### Calculated volume per atom and density for crystals of three elements

This table covers volume per atom and density for 12 crystals of three elements. The numbers come from calculations. They were run in SevenNet with SevenNet-l3i5. The mean atomic mass is known from the formula alone. The calculations do not produce it.

```
crystal            mean atomic mass (u)  volume per atom (Å³)  density (g/cm³)
Al5BN6 (P3m1)                     19.15                 9.922             3.20
Zn2SeS (R3m)                      60.45                21.916             4.58
MnCrSi2 (P2_1)                    40.78                11.771             5.75
GaInO3 (R-3)                      46.51                11.607             6.65
GeSn3O8 (I-42m)                   46.40                11.313             6.81
In4As3N (Cmmm)                    87.26                20.857             6.95
SrHfO3 (Pnma)                     62.82                13.883             7.51
Ta2VSi6 (C222)                    64.59                14.135             7.59
SrAuBi (P6_3/mmc)                164.52                31.090             8.79
Co3InN (Pm-3m)                    61.13                11.446             8.87
Zr2In3Au3 (Amm2)                 139.73                20.531            11.30
Hf2CN (R-3m)                      95.75                12.138            13.10
```

Among these crystals, SrAuBi has the largest volume per atom. Al5BN6 has the smallest one. Compare the mean atomic mass with the volume per atom. Crystals with a higher mean atomic mass mostly have a larger volume per atom too. This is a tendency, not a rule. Hf2CN and Zn2SeS break this trend. Hf2CN has the higher mean atomic mass of the two, 95.75 u against 60.45 u. Yet its volume per atom is smaller: 12.138 Å³ against 21.916 Å³. Zn2SeS and Co3InN have nearly the same mean atomic mass: 60.45 u and 61.13 u. Their volume per atom differs clearly: 21.916 Å³ and 11.446 Å³.